Table of density of states near the Fermi level, density, lattice parameter a and formation energy, crystals of the Cu3Au type

Calculations with SCAN in VASP were carried out for 10 crystals of the Cu3Au type. The table gives the resulting density of states near the Fermi level, density, lattice parameter a and formation energy.

```
crystal  DOS within 0.2 eV of the Fermi level (states/eV per atom)  density (g/cm³)   a (Å)  formation energy (eV/atom)
MgAu3                                                        0.310           15.275  4.0591                       −0.48
Nb3Sn                                                        0.929            8.774  4.2212                       −0.18
TiRh3                                                        0.851           10.807  3.7981                       −0.71
Li3La                                                        1.324            2.383  4.8100                        0.26
MgAg3                                                        0.272            8.460  4.0874                       −0.16
NiMo3                                                        0.766           10.148  3.8419                        0.15
Ta3Ni                                                        1.124           15.687  3.9932                        0.08
InPt3                                                        0.660           18.542  3.9726                       −0.43
GaAu3                                                        0.342           16.435  4.0564                       −0.03
Ti3Hg                                                        1.251            8.335  4.0931                       −0.20
```

The largest lattice parameter a in the table belongs to Li3La, at 4.8100 Å. The smallest belongs to TiRh3, at 3.7981 Å. On the whole, the density is lower where the lattice parameter a is larger, though the tendency is not strict.

GaAu3 and TiRh3 run against this tendency. GaAu3 has the larger lattice parameter a of the two (4.0564 Å against 3.7981 Å), yet its density is higher (16.435 g/cm³ against 10.807 g/cm³). The same departure is seen for MgAu3 relative to NiMo3. Although MgAu3 has the larger lattice parameter a (4.0591 Å against 3.8419 Å for NiMo3), its density, 15.275 g/cm³, is higher than that of NiMo3, which is 10.148 g/cm³.